**Calculated density, formation energy and volume per atom for crystals that contain hafnium**

I ran PBE calculations in SIESTA for 11 crystals that contain hafnium, and the table gives their density, formation energy and volume per atom. The mean atomic mass in the table is not a result of the calculations. It follows from the formula of each crystal.

| crystal | structure | density (g/cm³) | formation energy (eV/atom) | mean atomic mass (u) | volume per atom (Å³) |
|---|---|---|---|---|---|
| Hf4SiC | Imma | 10.85 | -0.364 | 125.7 | 19.231 |
| HfTiW2O8 | Pmmm | 8.59 | -2.568 | 60.2 | 11.627 |
| HfNb5N6 | P-6m2 | 9.17 | -1.413 | 60.6 | 10.966 |
| ZrHfN2 | Fdd2 | 10.29 | -1.901 | 74.4 | 12.014 |
| YHfCoNi | Pmc2_1 | 9.00 | -0.283 | 96.3 | 17.764 |
| ZrHfCo4Ge4 | Cmmm | 8.90 | -0.382 | 79.6 | 14.847 |
| Zr3Hf3C2N2 | R3 | 9.68 | -1.153 | 86.1 | 14.767 |
| Hf2TiRuN4 | Pmmm | 10.63 | -1.336 | 70.2 | 10.978 |
| HfSi2GeSn2N8 | Pm | 5.45 | -0.521 | 46.9 | 14.297 |
| HfSnSe4 | Cmmm | 6.06 | -0.680 | 102.2 | 27.983 |
| HfCoNiSi2 | C2 | 8.62 | -0.735 | 70.5 | 13.568 |

Crystals with a higher mean atomic mass mostly have a larger volume per atom as well. An exception to this is Hf2TiRuN4. Its mean atomic mass (70.2 u) is higher than that of HfSi2GeSn2N8 (46.9 u), yet its volume per atom (10.978 Å³) is smaller than the 14.297 Å³ of HfSi2GeSn2N8.